The table lists the surface energy and mean nearest-neighbour distance of 18 films with (11-20) faces that contain tellurium, which we calculate with PET-OMAD-S in UPET.

```
crystal,crystal structure,film,surface energy (J/m²),mean nearest-neighbour distance (Å)
Hg5Te3Se2(11-20),R3m,9.0 Å,0.136,2.6711
CdHgTeS(11-20),R3m,4.5 Å,0.158,2.5356
CdHg4Te4Se(11-20),R3m,9.1 Å,0.162,2.7183
Cd2TeS(11-20),P3m1,8.7 Å,0.203,2.5534
Mg2CdHgTe4(11-20),P3m1,11.4 Å,0.248,2.7590
Pb2TeSe(11-20),R-3m,4.4 Å,0.252,2.8788
ZnCdTe2(11-20),R3m,9.0 Å,0.253,2.6450
MgCd3Te2S2(11-20),R3m,8.7 Å,0.266,2.5657
GeTe(11-20),R3m,4.2 Å,0.279,2.7538
Zn4CdTe5(11-20),R3m,8.7 Å,0.281,2.6100
ZnTe(11-20),wurtzite,6.4 Å,0.298,2.5783
MgCdTe2(11-20),R3m,13.9 Å,0.298,2.7633
MgZn4Te5(11-20),R3m,8.8 Å,0.304,2.6065
ZnCdTeSe(11-20),R3m,19.7 Å,0.318,2.5187
Ga2Te3(11-20),R-3m,6.1 Å,0.421,2.6981
Sn2TeS(11-20),R-3m,6.4 Å,0.515,2.7907
PdTe2(11-20),CdI2 type,8.1 Å,0.732,2.6351
ZrTe(11-20),WC type,3.8 Å,1.076,2.9003
```

No clear tendency connects surface energy and mean nearest-neighbour distance in the table.